## Calculated effective electron mass and volume per atom of crystals of four elements

This table covers 16 crystals of four elements. For each crystal it gives the effective electron mass and volume per atom. The values come from calculations with PBE in VASP.

| crystal | structure | electron mass (mₑ) | volume per atom (Å³) |
|---|---|---|---|
| Al3Ga2BN6 | P31m | 0.29 | 10.063 |
| KLaTi2O6 | Fm-3m | 0.58 | 12.176 |
| Zr3SiGe2N8 | C2 | 0.62 | 12.843 |
| Li2ZnSi2O6 | P2 | 0.53 | 12.901 |
| HfIn2SiO7 | Cm | 0.42 | 13.992 |
| CaZr2PbO6 | P4/mmm | 0.66 | 14.423 |
| Ca2MgZn2O5 | R3m | 0.30 | 14.509 |
| NaScSn2O6 | C2/m | 0.38 | 14.832 |
| Ti2NiPtSi2 | P-4m2 | 1.04 | 15.790 |
| ZnSn2PbO4 | I4mm | 0.49 | 18.174 |
| LaSc3Co4Te4 | P-43m | 0.65 | 19.905 |
| AlGa5As5P | Pm | 0.04 | 23.221 |
| AlGaIn2Se6 | Cm | 0.15 | 25.380 |
| Zn3Pb5SeS7 | P3m1 | 1.03 | 29.208 |
| Na3YMgSe4 | P-43m | 0.48 | 29.254 |
| Cs3K3ZnSe4 | P6_3mc | 0.30 | 37.765 |

Compare the volume per atom with the effective electron mass. No clear pattern appears. Zn3Pb5SeS7 and Na3YMgSe4 have nearly the same volume per atom: 29.208 Å³ and 29.254 Å³. Their effective electron masses differ clearly: 1.03 mₑ and 0.48 mₑ. Group the crystals by whether they contain selenium. There are 4 that do, with a mean volume per atom of 30.402 Å³. The others have a mean volume per atom of 15.236 Å³.